Crystals of space group P-6m2: mean nearest-neighbour distance and net spin moment per atom

The table lists the mean nearest-neighbour distance and net spin moment per atom of 14 crystals of space group P-6m2. All values were calculated with PBEsol in VASP.

| crystal | mean nearest-neighbour distance (Å) | net moment per atom (μB) |
|---|---|---|
| TiNi6Si3Ge3 | 2.39 | 0.037 |
| MnMo3P4 | 2.37 | 0.068 |
| VPd4Ge | 2.54 | 0.287 |
| Co4GeSn | 2.39 | 0.323 |
| Sc2FeSO3 | 2.08 | 0.538 |
| Fe2SbSe | 2.42 | 0.582 |
| Fe4Sb2TeSe | 2.49 | 0.619 |
| CoIr | 2.51 | 0.825 |
| In3Co4Au | 2.56 | 0.852 |
| V2TeSe | 2.61 | 1.013 |
| CoPd | 2.51 | 1.028 |
| Nd2NiSi3 | 2.56 | 1.101 |
| NdFeNi4 | 2.48 | 1.103 |
| Eu2Sc2As2C | 2.58 | 1.989 |

The largest mean nearest-neighbour distance in the table belongs to V2TeSe, at 2.61 Å. The smallest belongs to Sc2FeSO3, at 2.08 Å. As a rule, a larger mean nearest-neighbour distance goes with a larger net spin moment per atom in this table.

Not every pair follows the trend. For VPd4Ge, the mean nearest-neighbour distance is 2.54 Å and the net spin moment per atom is 0.287 μB. For NdFeNi4, they are 2.48 Å and 1.103 μB. So VPd4Ge has the larger mean nearest-neighbour distance but the smaller net spin moment per atom. Compare VPd4Ge with Nd2NiSi3. The mean nearest-neighbour distance is almost equal, 2.54 Å against 2.56 Å. The net spin moment per atom is not, 0.287 μB against 1.101 μB.